# Crystals of space group Cmcm that contain tin: lattice parameter b, density of states near the Fermi level, lattice parameter c and formation energy

We calculated the lattice parameter b, density of states near the Fermi level, lattice parameter c and formation energy of 6 crystals of space group Cmcm that contain tin. The method was PBEsol, and the program was GPAW 26.7.0.

```
crystal   b (Å)  DOS within 0.2 eV of the Fermi level (states/eV per atom)  c (Å)  formation energy (eV/atom)
Ti3Sn    10.375                                                       0.93   4.69                      −0.361
Ni2AuSn   8.785                                                       0.53   4.28                      −0.150
MnCu2Sn   9.615                                                       0.50   4.31                       0.064
AgAu2Sn  10.249                                                       0.30   4.93                      −0.097
MgSnH3   12.858                                                       0.18   4.86                       0.244
SnH4     10.863                                                       0.15   4.47                       0.157
```

Of all crystals listed, Ti3Sn has the highest density of states near the Fermi level (0.93 states/eV per atom). SnH4 has the lowest density of states near the Fermi level (0.15 states/eV per atom). Crystals with a higher density of states near the Fermi level tend to have a lower formation energy. The trend is not strict. The trend does not hold for MnCu2Sn and AgAu2Sn. MnCu2Sn has a higher density of states near the Fermi level than AgAu2Sn (0.50 states/eV per atom and 0.30 states/eV per atom). Its formation energy of 0.064 eV/atom is still higher than the −0.097 eV/atom of AgAu2Sn.